Listed below are 10 crystals of space group Cm that contain oxygen together with their effective electron mass, density and band gap, as calculated with PBE in GPAW.

```
crystal     electron mass (mₑ)  density (g/cm³)  band gap (eV)
HfSiN2O                   1.14              5.7           3.14
MgZn6CdO8                 0.15              5.3           0.78
ZrTi5N4O6                 1.25              4.1           1.68
BaSrTi2O6                 1.15              5.4           2.37
Zn5CdO6                   0.10              5.7           0.45
Zn4B3SbO10                0.94              4.4           2.30
Zr2Si2SO7                 2.07              4.2           2.84
TiSiN2O                   1.85              3.0           2.06
MgZn5O6                   0.19              5.0           1.08
MgZn3Cd2O6                0.13              5.5           0.59
```

Compare BaSrTi2O6 and MgZn3Cd2O6: the density is 5.4 g/cm³ and 5.5 g/cm³, nearly identical, whereas the effective electron mass is 1.15 mₑ and 0.13 mₑ. The density and the effective electron mass broadly run against each other: where the density is higher, the effective electron mass is usually smaller. A counterexample is provided by HfSiN2O and MgZn6CdO8. With a density of 5.7 g/cm³, HfSiN2O lies above MgZn6CdO8 at 5.3 g/cm³, but its effective electron mass, at 1.14 mₑ, is larger than the 0.15 mₑ found for MgZn6CdO8. A further exception involves BaSrTi2O6 and Zn4B3SbO10: BaSrTi2O6 has the higher density (5.4 g/cm³ against 4.4 g/cm³), yet its effective electron mass is larger than that of Zn4B3SbO10 (1.15 mₑ against 0.94 mₑ).